**Crystals of space group Pm that contain platinum and their calculated maximum atomic spin moment and mean nearest-neighbour distance**

For 10 crystals of space group Pm that contain platinum, the maximum atomic spin moment and mean nearest-neighbour distance were calculated with PBEsol, using VASP, and are collected in the table that follows.

| crystal | max. spin moment of an atom (μB) | mean nearest-neighbour distance (Å) |
|---|---|---|
| CoPd4PtSi3 | 0.82 | 2.4133 |
| CoPd4PtSi2Ge | 0.85 | 2.4298 |
| V3PtSi4 | 0.44 | 2.4302 |
| Fe3Co3Ni5Pt | 2.75 | 2.4329 |
| MnFe9PdPt | 2.69 | 2.4489 |
| VPdPt2Si2Ge2 | 0.79 | 2.4641 |
| MnAl5Co2CuPt | 1.32 | 2.4815 |
| Al7CoNi4Pt2 | 0.38 | 2.4905 |
| Al5CoCuPt2Ir | 0.41 | 2.5365 |
| Fe3Pt5 | 2.96 | 2.5953 |

Among these crystals, Fe3Pt5 has the largest maximum atomic spin moment and Al7CoNi4Pt2 the smallest. No clear tendency links the mean nearest-neighbour distance with the maximum atomic spin moment in this set of crystals.

For CoPd4PtSi2Ge and Fe3Co3Ni5Pt, the mean nearest-neighbour distances are nearly equal (2.4298 Å, 2.4329 Å), whereas the maximum atomic spin moments, 0.85 μB and 2.75 μB, differ markedly. If we separate the 3 crystals that contain iron from the rest, we find a mean maximum atomic spin moment of 2.80 μB for them and of 0.72 μB for the others.

It should be borne in mind that calculations of this kind do not show whether all of these crystals can be made. Some of them exist only on paper.